We look at 11 carbon vacancies in crystals that contain carbon. Their defect formation energy and outward shift of the neighbours were calculated with PET-MAD-S 1.6. The code was UPET.

| crystal | crystal structure | defect | defect formation energy (eV) | mean outward shift of neighbours (Å) |
|---|---|---|---|---|
| SiC | P3m1 | C vacancy (site 2 of 5), cell of 39 atoms | 3.853 | 0.033 |
| Si4PbC5 | R3m | C vacancy (site 2 of 5), cell of 29 atoms | 2.504 | 0.123 |
| Hf5NbC6 | P-3m1 | C vacancy (site 1 of 3), cell of 47 atoms | 1.575 | 0.078 |
| Ti4C3N | R-3m | C vacancy (site 1 of 2), cell of 31 atoms | 1.106 | 0.087 |
| Ti3WC4 | R-3m | C vacancy (next to 6 Ti), cell of 31 atoms | 1.002 | 0.099 |
| W2C | P-31m | C vacancy (site 1 of 2), cell of 26 atoms | 0.953 | −0.032 |
| YC2 | I4/mmm | C vacancy, cell of 23 atoms | 0.754 | −0.425 |
| TaNbC2 | R-3m | C vacancy, cell of 27 atoms | 0.415 | 0.063 |
| Ge3C | P3m1 | C vacancy, cell of 35 atoms | 0.205 | −0.262 |
| Si2Ge3C | Imm2 | C vacancy, cell of 29 atoms | 0.045 | −0.003 |
| ZrVC2 | P4/mmm | C vacancy (next to 4 V and 2 Zr), +1.5% biaxial strain in the (001) plane, cell of 31 atoms | −0.171 | 0.159 |

In this table, outward shift of the neighbours and defect formation energy show no clear relation. The largest outward shift of the neighbours in the table belongs to the C vacancy in ZrVC2. The smallest belongs to the C vacancy in YC2.

Two conventions apply. The defects are neutral, and atoms are exchanged with the pure elements.